Calculated Fermi velocity and maximum atomic spin moment for crystals that contain manganese

We ran MS2 calculations in VASP on 9 crystals that contain manganese, and the table shows the resulting Fermi velocity and maximum atomic spin moment. Before these calculations, all structures were relaxed with PBE. Note on the columns: the mean atomic mass follows from the formula alone and does not depend on the calculations.

| crystal | structure | mean Fermi velocity (×10⁵ m/s) | max. spin moment of an atom (μB) | mean atomic mass (u) |
|---|---|---|---|---|
| MnS | NiAs type | 3.36 | 4.25 | 43.50 |
| MnAlNiSn | F-43m | 4.15 | 3.62 | 64.83 |
| MnTe | NiAs type | 4.97 | 4.04 | 91.27 |
| MnGaNiSn | F-43m | 5.45 | 3.81 | 75.52 |
| MnMoN2 | P-6m2 | 1.68 | 2.96 | 44.73 |
| MnInNiSn | F-43m | 5.31 | 3.90 | 86.79 |
| Mn2PbSb | P-6m2 | 6.08 | 3.53 | 109.71 |
| MnSe | NiAs type | 3.42 | 4.29 | 66.95 |
| Mn2FeIr | Heusler | 3.89 | 3.24 | 89.49 |

Of all the crystals in the table, Mn2PbSb has the highest Fermi velocity at 6.08 ×10⁵ m/s, while MnMoN2 has the lowest at 1.68 ×10⁵ m/s. Crystals with a higher Fermi velocity mostly have a higher mean atomic mass as well, although the trend is not strict. One exception to this is MnGaNiSn, which has a higher Fermi velocity than MnTe (5.45 ×10⁵ m/s against 4.97 ×10⁵ m/s), yet its mean atomic mass of 75.52 u is lower than the 91.27 u of MnTe. Within the series MnAlNiSn 4.15 ×10⁵ m/s, MnGaNiSn 5.45 ×10⁵ m/s, MnInNiSn 5.31 ×10⁵ m/s, where a single element moves down its group, the Fermi velocity goes up at some steps and down at others.